This section collects minimum direct gaps for 16 crystals of space group P4/mmm. The values are results of PBE calculations carried out with GPAW 26.7.0. The geometries were taken from an earlier relaxation with r2SCAN. Unlike the other columns, the mean atomic mass is taken from the formula and not from the calculations.

| crystal | minimum direct gap (eV) | mean atomic mass (u) |
|---|---|---|
| Sr2ZrHfO6 | 3.772 | 54.09 |
| Ba2ZrHfO6 | 3.428 | 64.04 |
| NaLaZr2O6 | 3.368 | 44.03 |
| MgZrAl2O6 | 2.671 | 26.55 |
| SrCaSn2O6 | 2.534 | 46.11 |
| Ca2TiSnO6 | 2.516 | 34.27 |
| CaZrAl2O6 | 2.438 | 28.13 |
| SrZrAl2O6 | 2.334 | 32.88 |
| TiSnPb2O6 | 1.847 | 67.70 |
| NbInPb2O6 | 1.707 | 71.81 |
| CsLiNb2O6 | 1.524 | 42.17 |
| CsNaNb2O6 | 1.516 | 43.77 |
| ScNbPb2O6 | 1.433 | 64.83 |
| YNbPb2O6 | 1.147 | 69.22 |
| CaTiAl2O6 | 0.885 | 23.79 |
| BaTiAl2O6 | 0.884 | 33.52 |

No clear connection between the minimum direct gap and the mean atomic mass can be seen in these data. The 6 crystals that contain zirconium have a mean minimum direct gap of 3.002 eV, the others one of 1.599 eV. Although Ba2ZrHfO6 and NaLaZr2O6 are very close in minimum direct gap, at 3.428 eV and 3.368 eV, their values of the mean atomic mass, 64.04 u and 44.03 u, are clearly apart.